## Calculated mean nearest-neighbour distance, Fermi velocity and density of states near the Fermi level of crystals that contain platinum

For 13 crystals that contain platinum, the table gives the mean nearest-neighbour distance, Fermi velocity and density of states near the Fermi level as calculated with optB86b-vdW in VASP. Unlike the other columns, the mean atomic mass is taken from the formula, not from the calculations.

| crystal | structure | mean nearest-neighbour distance (Å) | mean Fermi velocity (×10⁵ m/s) | mean atomic mass (u) | DOS within 0.2 eV of the Fermi level (states/eV per atom) |
|---|---|---|---|---|---|
| CoNiPdPt | Pmmm | 2.6148 | 2.57 | 105 | 1.4 |
| NiCu2Pt | P4/mmm | 2.5842 | 2.62 | 95 | 1.3 |
| AgPt3 | I4/mmm | 2.8064 | 2.74 | 173 | 1.3 |
| FeNiPdPt | Pmmm | 2.6380 | 2.88 | 104 | 0.9 |
| MnNiPdPt | Pmmm | 2.6520 | 3.10 | 104 | 0.9 |
| FeNiPt2 | P4/mmm | 2.6502 | 3.39 | 126 | 0.9 |
| FeNiPt | P3m1 | 2.5275 | 3.90 | 103 | 0.9 |
| CuPtIrRu | P3m1 | 2.6387 | 4.02 | 138 | 1.0 |
| MnPt | CsCl type | 2.6825 | 5.77 | 125 | 0.6 |
| Cu2AgPt | P4mm | 2.5665 | 8.05 | 108 | 0.3 |
| Al2Pt | antifluorite | 2.5646 | 9.88 | 83 | 0.4 |
| Ga2Pt | antifluorite | 2.5824 | 9.97 | 112 | 0.4 |
| In2Pt | antifluorite | 2.7833 | 11.12 | 142 | 0.4 |

In most cases, where the mean nearest-neighbour distance is larger, the mean atomic mass is higher too. MnNiPdPt and Ga2Pt go against this tendency: MnNiPdPt has the larger mean nearest-neighbour distance of the two (2.6520 Å against 2.5824 Å), yet its mean atomic mass, 104 u, is lower than that of Ga2Pt, 112 u. The tendency also fails for FeNiPdPt and Cu2AgPt. Of the two, FeNiPdPt has the larger mean nearest-neighbour distance, at 2.6380 Å against 2.5665 Å, while its mean atomic mass (104 u) is lower than that of Cu2AgPt (108 u). Along Al2Pt 2.5646 Å, Ga2Pt 2.5824 Å, In2Pt 2.7833 Å, where a single element moves down its group, the mean nearest-neighbour distance grows at every step. The largest mean nearest-neighbour distance in the table belongs to AgPt3, the smallest mean nearest-neighbour distance to FeNiPt.